Overview of the electron affinity, mean nearest-neighbour distance and layer spacing of sheets that contain molybdenum

The following table contains calculated electron affinity, mean nearest-neighbour distance and layer spacing for 9 sheets that contain molybdenum. The calculations were done with r2SCAN+D3(BJ) in VASP 6.6.1.

| crystal | form | electron affinity (eV) | mean nearest-neighbour distance (Å) | layer spacing (Å) |
|---|---|---|---|---|
| MoS2 | 3 layers | 4.337 | 2.401 | 6.1632 |
| WMoS4 | 2 layers | 4.194 | 2.401 | 6.2052 |
| MoSeS | 3 layers | 4.134 | 2.446 | 6.2855 |
| MoSe2 | 3 layers | 4.057 | 2.535 | 6.4616 |
| Mo2TeS3 | 2 layers | 4.055 | 2.447 | 6.5636 |
| MoTe4Br | 2 layers | 3.965 | 2.756 | 6.6563 |
| MoTeSe | 3 layers | 3.925 | 2.599 | 6.7609 |
| WMoSe4 | 2 layers | 3.877 | 2.527 | 6.5490 |
| WMoTeSe3 | 2 layers | 3.655 | 2.559 | 6.5637 |

In general, the layer spacing is larger where the mean nearest-neighbour distance is larger, though not in every case. For MoSe2 and Mo2TeS3, the trend is reversed: MoSe2 has the larger mean nearest-neighbour distance of the two (2.535 Å and 2.447 Å), but the layer spacing of MoSe2 (6.4616 Å) is smaller than that of Mo2TeS3 (6.5636 Å).